The elastic constant C44, elastic constant C13 and density of 10 crystals that contain tin were computed with SevenNet-l3i5+D3(BJ). SevenNet 0.13.0 was used for all runs, and the table shows the results.

```json
[
  {"crystal": "SnSeS (P3m1)", "C44 (GPa)": 9.0, "C13 (GPa)": 14, "density (g/cm³)": 5.20},
  {"crystal": "SnSe2 (CdI2 type)", "C44 (GPa)": 10.2, "C13 (GPa)": 17, "density (g/cm³)": 5.84},
  {"crystal": "TiSnO3 (P4mm)", "C44 (GPa)": 26.4, "C13 (GPa)": 43, "density (g/cm³)": 5.35},
  {"crystal": "Sn3N4 (P6_3/m)", "C44 (GPa)": 30.9, "C13 (GPa)": 67, "density (g/cm³)": 5.75},
  {"crystal": "NaYSn2O6 (P4/mmm)", "C44 (GPa)": 59.4, "C13 (GPa)": 93, "density (g/cm³)": 5.69},
  {"crystal": "CdSnO3 (R32)", "C44 (GPa)": 44.5, "C13 (GPa)": 98, "density (g/cm³)": 6.99},
  {"crystal": "Cd2GeSnO6 (R3)", "C44 (GPa)": 69.7, "C13 (GPa)": 108, "density (g/cm³)": 7.31},
  {"crystal": "HfZn2SnO6 (R3)", "C44 (GPa)": 69.0, "C13 (GPa)": 118, "density (g/cm³)": 7.50},
  {"crystal": "Hf2SiSnO8 (I-4m2)", "C44 (GPa)": 47.3, "C13 (GPa)": 134, "density (g/cm³)": 7.27},
  {"crystal": "HfSi2SnO8 (I-4m2)", "C44 (GPa)": 88.7, "C13 (GPa)": 144, "density (g/cm³)": 6.15}
]
```

- Crystals with a higher elastic constant C44 mostly have a higher elastic constant C13 as well.
- Cd2GeSnO6 and Hf2SiSnO8 break the tendency. With 69.7 GPa, Cd2GeSnO6 has a higher elastic constant C44 than Hf2SiSnO8, which has 47.3 GPa. Yet the elastic constant C13 of Cd2GeSnO6, 108 GPa, is lower than that of Hf2SiSnO8, 134 GPa.
- The elastic constant C44 ranges from 9.0 GPa for SnSeS to 88.7 GPa for HfSi2SnO8.